Computed minimum direct gap and shear modulus across crystals with the zinc-blende structure

The table lists minimum direct gap and shear modulus for 12 crystals with the zinc-blende structure, all calculated with AM05 in VASP 6.6.1.

| crystal | minimum direct gap (eV) | shear modulus (GPa) |
|---|---|---|
| BeS | 5.567 | 66.0 |
| ZnS | 2.173 | 35.2 |
| CdSe | 0.559 | 16.2 |
| SiC | 4.448 | 185.3 |
| BSb | 2.706 | 86.5 |
| CdS | 1.109 | 18.8 |
| GaAs | 0.457 | 43.5 |
| BeSe | 4.312 | 53.8 |
| ZnSe | 1.305 | 29.3 |
| GaN | 1.827 | 108.0 |
| CdTe | 0.686 | 14.4 |
| AlN | 4.130 | 119.5 |

The highest shear modulus in the table is that of SiC (185.3 GPa), the lowest that of CdTe (14.4 GPa). The shear modulus broadly follows the minimum direct gap: a larger minimum direct gap usually comes with a higher shear modulus. The trend fails for BeS and AlN. Although the minimum direct gap of BeS is larger (5.567 eV, against 4.130 eV), its shear modulus is lower, at 66.0 GPa against 119.5 GPa. For the 3 entries that contain cadmium, the mean shear modulus comes to 16.5 GPa, against 80.8 GPa for the others.